### Crystals that contain gold: volume per atom and formation energy

PBE calculations in VASP 6.6.1 supplied the volume per atom and formation energy of the 20 crystals that contain gold in the following table.

```
crystal	volume per atom (Å³)	formation energy (eV/atom)
Na2Au (I4/mcm)	25.67	-0.28
Mg2Ga7Fe2Au (C2/c)	17.56	-0.17
Ga2Cu9Au (P3m1)	13.36	0.03
La2Al2Au6SiSn (C2/m)	20.92	-0.56
CuAu3 (Cu3Au type)	16.55	-0.03
Sr2Fe3Au6 (R-3c)	20.41	-0.33
In2Au3 (P-3m1)	22.00	-0.18
Mn2Au2P (Cccm)	16.57	-0.03
V17Au3Sn6 (P31m)	15.94	0.07
CuAu2Sn3 (P-3m1)	22.28	-0.15
NbAu3 (Fm-3m)	17.77	-0.04
RbLi2Au3 (P-3m1)	23.77	-0.38
AgAu (Fd-3m)	17.84	-0.04
FeNiAuPt (Pmmm)	14.21	-0.03
In2AgAu5O4 (Pm)	20.07	-0.14
LuAuSeS (R3m)	24.48	-1.00
NaAu3 (Fm-3m)	18.84	-0.14
InAuS2 (P3m1)	26.89	-0.24
NiAu2PtSi4 (Pm)	16.54	-0.24
LaAuSi (I4_1md)	23.48	-0.85
```

- No crystal in the table exceeds InAuS2 in volume per atom (26.89 Å³), and none falls below Ga2Cu9Au (13.36 Å³).
- Sorting the table by volume per atom shows the formation energy decreasing for the most part.
- The tendency fails for AgAu relative to NiAu2PtSi4: the volume per atom is larger for AgAu (17.84 Å³, as against 16.54 Å³), whereas the formation energy is higher (-0.04 eV/atom, as against -0.24 eV/atom).